### Table of volume per atom and band gap: crystals of space group I-4 that contain silicon

Here we compare 11 crystals of space group I-4 that contain silicon by their volume per atom and band gap. The values are not measured but calculated, with PBE in VASP 6.6.1. The column for mean atomic mass is included for comparison. It is fixed by the formula rather than obtained from the calculations. The band gaps obtained with PBE are, in most cases, smaller than the measured ones. Not every crystal considered here is necessarily one that can be made. Calculations of this type do not decide the question, and some of the crystals exist only on paper.

```
crystal     mean atomic mass (u)  volume per atom (Å³)  band gap (eV)
ZrTiSi2O8                   26.9                 9.606          2.420
LaTaSi2O8                   42.0                10.886          3.076
Li2CdSiSe4                  58.8                24.945          2.314
ZnHgSiTe4                  114.9                33.506          1.047
NaAlSi2N4                   20.3                10.606          3.006
SiSnS4                      45.8                26.685          2.252
Nb3Si                       76.7                17.094          0.000
AlCuSi2N4                   25.3                10.022          2.102
Zn2SiSnN4                   41.7                12.131          1.305
Zr5SiN8                     42.6                13.599          1.527
ZnSi2GeN4                   31.3                11.524          0.000
```

Of all the crystals listed, ZnHgSiTe4 has the largest volume per atom (33.506 Å³) and ZrTiSi2O8 the smallest (9.606 Å³). As a rule, though not always, the crystals whose volume per atom is larger are also those whose mean atomic mass is higher. The tendency has exceptions. One is NaAlSi2N4, which has a larger volume per atom than ZrTiSi2O8 (10.606 Å³ against 9.606 Å³) but a mean atomic mass of 20.3 u, lower than the 26.9 u of ZrTiSi2O8. The 5 crystals that contain nitrogen have a mean volume per atom of 11.576 Å³, the others one of 20.454 Å³.